### Formation energies for a set of crystals that contain silicon

We calculated the formation energies of 13 crystals that contain silicon. The method was PBE, and the program was GPAW 26.7.0. Unlike the other columns, the mean atomic mass follows directly from the formula.

| crystal | formation energy (eV/atom) | mean atomic mass (u) |
|---|---|---|
| ZrTiSi2N4O2 (P1) | -1.68 | 28.33 |
| CoCuSi4 (R-3m) | -0.15 | 39.14 |
| MnSi (zinc blende) | 0.73 | 41.51 |
| NbV2WSi8 (Pmmm) | -0.40 | 50.28 |
| GaCuSi (P-43m) | 0.09 | 53.78 |
| ZnSiSbP (R3m) | 0.10 | 61.55 |
| NiPd2PtSi4 (P-1) | -0.54 | 72.37 |
| ZrHfFe2Si2 (P-62m) | -0.71 | 72.93 |
| Ni5Ir3Si6Ge2 (Pm) | -0.49 | 73.99 |
| Hf2NbNiSi4 (Pm) | -0.54 | 77.61 |
| HfVSiGe (Pmm2) | -0.25 | 82.54 |
| ScAuSi (P-6m2) | -0.76 | 90.00 |
| HfSiGeTe6 (P2) | 0.02 | 116.09 |

In this table, the mean atomic mass and the formation energy show no clear relation. MnSi has the highest formation energy in the table, 0.73 eV/atom. ZrTiSi2N4O2 has the lowest, -1.68 eV/atom.